### Table of density of states near the Fermi level and work function for films with (311) faces

Values of density of states near the Fermi level and work function for 6 films with (311) faces follow. They were calculated with LDA in VASP. The crystal structures had been relaxed with r2SCAN before these calculations.

| crystal | crystal structure | film | DOS within 0.2 eV of the Fermi level (states/eV per atom) | work function (eV) |
|---|---|---|---|---|
| NiSi2(311) | fluorite | 19.5 Å | 0.268 | 5.09 |
| Al2Pt(311) | antifluorite | 14.2 Å | 0.436 | 4.58 |
| Ni3Si(311) | Cu3Au type | 7.3 Å | 0.922 | 5.00 |
| Ir(311) | fcc | 13.9 Å | 1.142 | 5.61 |
| Pt(311) | fcc | 5.9 Å | 1.236 | 6.28 |
| Ta(311) | bcc | 6.4 Å | 1.303 | 4.17 |

The density of states near the Fermi level is highest for Ta(311) (1.303 states/eV per atom) and lowest for NiSi2(311) (0.268 states/eV per atom). Across the table, work function and density of states near the Fermi level vary without a clear relation.